Here is what I got for 7 crystals that contain lanthanum. The table lists their effective electron mass and band gap, all calculated with LDA in CP2K.

```
crystal               electron mass (mₑ)  band gap (eV)
LaYGa2O6 (P4/mmm)                  0.454           2.88
LaAl2BiO6 (P4_2/mcm)               0.421           2.73
LaYMgO4 (I4mm)                     0.478           2.60
LaAsI6 (R3)                        1.473           2.36
CaLaScO4 (I4mm)                    0.629           2.02
KLaTi2O6 (P4/mmm)                  0.540           1.76
La2I3Br3 (Amm2)                    0.889           1.65
```

As a rough trend, the entries with a larger effective electron mass have a smaller band gap. I'd point to LaAsI6 and KLaTi2O6 as one exception. The effective electron mass is 1.473 mₑ for LaAsI6 and 0.540 mₑ for KLaTi2O6, while the band gap is 2.36 eV for LaAsI6 and 1.76 eV for KLaTi2O6, so the band gap of LaAsI6 is larger despite its larger effective electron mass.